## Table of formation energy, density and mean nearest-neighbour distance for crystals that contain titanium

The table lists formation energy, density and mean nearest-neighbour distance for 10 crystals that contain titanium, calculated with PBEsol in GPAW 26.7.0.

```
crystal      structure  formation energy (eV/atom)  density (g/cm³)  mean nearest-neighbour distance (Å)
Ti3Ag            Pm-3n                       -0.04            6.428                               2.6071
TiZnAu6         P4/mmm                       -0.15           16.033                               2.8302
Ti2AuPt         P4/mmm                       -0.65           12.934                               2.7695
Ti4PdPt3Sn4      P-43m                       -0.80            9.713                               2.6462
BaTiSe3           Amm2                       -1.45            5.562                               2.6119
TiNbW2O8          Pmmm                       -2.36            7.981                               1.9810
Ti3SnO8            R-3                       -2.59            5.459                               1.9802
Ti2SiO6             C2                       -2.90            2.409                               1.7119
TiO2              Pbcn                       -3.10            4.338                               1.8743
SrCaTi2O6        I-42m                       -3.22            4.619                               2.0615
```

On the whole, density follows mean nearest-neighbour distance. Entries with a larger mean nearest-neighbour distance mostly show a higher density. BaTiSe3 and TiNbW2O8 deviate from this tendency. BaTiSe3 has the larger mean nearest-neighbour distance of the two (2.6119 Å against 1.9810 Å), yet its density is lower than that of TiNbW2O8 (5.562 g/cm³ against 7.981 g/cm³). The largest value of mean nearest-neighbour distance is found for TiZnAu6, the smallest for Ti2SiO6. The two values are 2.8302 Å and 1.7119 Å.